# A table of substitution energy and maximum gap near the Fermi level for point defects in crystals that contain arsenic

The table below lists the substitution energy and maximum gap near the Fermi level of 13 point defects in crystals that contain arsenic, calculated with PBE in SIESTA.

```
crystal      crystal structure                                                                defect  substitution energy (eV)  max. gap near the Fermi level (eV)
AlGa2SbAs2                  Cm                                            Bi-doped, cell of 36 atoms                       0.5                                0.28
LiBeAs                  P4/nmm                                            Sn-doped, cell of 24 atoms                       1.9                                0.53
Al2Ga5As6P                 R3m                                            Sn-doped, cell of 42 atoms                       1.7                                0.57
MgSnAs2                  I-42d                                            Al-doped, cell of 32 atoms                       0.0                                0.57
Al3Ga2InAs6                 Cm                                            Sb-doped, cell of 24 atoms                       0.6                                0.60
Mg2CdAsP                  P3m1                                            Al-doped, cell of 30 atoms                      −0.1                                0.68
AlIn2AsP2                 P3m1  Zn-doped, +1.5% biaxial strain in the (0001) plane, cell of 24 atoms                       1.3                                0.68
Al3SbAs2                  P3m1                                             P-doped, cell of 24 atoms                      −0.1                                0.70
AlGa2As3                 I-4m2                                            Zn-doped, cell of 30 atoms                       1.1                                0.75
CaMgAsBr                  Pmm2                                            Te-doped, cell of 32 atoms                       0.2                                1.08
Cu3AsS4                 Pmn2_1                                            Si-doped, cell of 32 atoms                      −2.1                                1.23
Al3As2P                   Imm2                                            Ge-doped, cell of 30 atoms                       2.0                                1.27
Al2AsP                      Pm                                            Se-doped, cell of 24 atoms                       0.4                                1.31
```

- Sorting by maximum gap near the Fermi level does not sort the crystals by substitution energy in any clear way, so the two seem unrelated in this table.
- Mean substitution energy: 0.9 eV for the 8 crystals that contain aluminium, 0.0 eV for all others.
- Ge-doped Al3As2P has the highest substitution energy, 2.0 eV, and Si-doped Cu3AsS4 the lowest, −2.1 eV.

These are neutral defects, and their energies refer to exchange of atoms with the pure elements.